We calculated the minimum direct gaps of 8 crystals that contain lutetium with HSE03 in VASP, and the results are listed below. Before these calculations, all structures were relaxed with r2SCAN. Unlike the other columns, the mean atomic mass needs no calculation: it comes straight from the formula.

| crystal | structure | mean atomic mass (u) | minimum direct gap (eV) |
|---|---|---|---|
| LuPO4 | I4_1/amd | 45.0 | 7.74 |
| LaLuO3 | P3m1 | 72.4 | 5.69 |
| LuScTa2O8 | P2 | 59.2 | 5.49 |
| LaLuAl2O6 | P2_1/c | 46.4 | 4.58 |
| LuScAl2O6 | P2_1/c | 37.0 | 4.50 |
| LuYAl2O6 | P2_1/c | 41.4 | 4.29 |
| LuNbO4 | P-4m2 | 55.3 | 3.07 |
| LuMg2TaO6 | P4/mmm | 50.1 | 1.59 |

In this table, the minimum direct gap and the mean atomic mass show no clear relation to each other.